I calculated the volume per atom, maximum zone-centre phonon frequency without LO shift, density and minimum optical phonon frequency of 10 crystals that contain zirconium with PET-OMat-S in UPET, and the table below lists the results.

| crystal | volume per atom (Å³) | max. phonon at Γ, no LO shift (cm⁻¹) | density (g/cm³) | min. optical phonon at Γ (cm⁻¹) |
|---|---|---|---|---|
| ZrGeO3 (Amm2) | 14.55 | 595.4 | 4.84 | −224.5 |
| ZrVO4 (P-4m2) | 10.66 | 645.4 | 5.35 | −85.7 |
| Zr2Ti3 (R-3m) | 19.42 | 182.2 | 5.57 | −98.9 |
| ZrNbMo2Si4 (Pmmm) | 15.85 | 402.5 | 6.40 | −127.3 |
| ZrV3N4 (Cmmm) | 9.66 | 631.9 | 6.45 | −172.4 |
| SrZrTiPbO6 (F-43m) | 13.44 | 805.3 | 6.54 | −132.1 |
| Zr2TiNbN2 (Amm2) | 14.67 | 542.7 | 6.63 | −79.8 |
| Zr5TiN6 (C2/m) | 11.77 | 514.7 | 6.91 | 122.5 |
| ZrHfInC (P-6m2) | 18.15 | 578.4 | 9.07 | 46.3 |
| Zr2Ta3CrN6 (P3m1) | 11.16 | 611.9 | 10.68 | 63.9 |

Where the minimum optical phonon frequency is higher, the density tends to be higher too, with some exceptions. An exception I find is ZrVO4, whose minimum optical phonon frequency (−85.7 cm⁻¹) is higher than that of ZrV3N4 (−172.4 cm⁻¹) while its density (5.35 g/cm³) is lower than that of ZrV3N4 (6.45 g/cm³). A negative value in this table of phonon frequencies stands for an imaginary frequency. I take that to mean the structure is not stable in this form.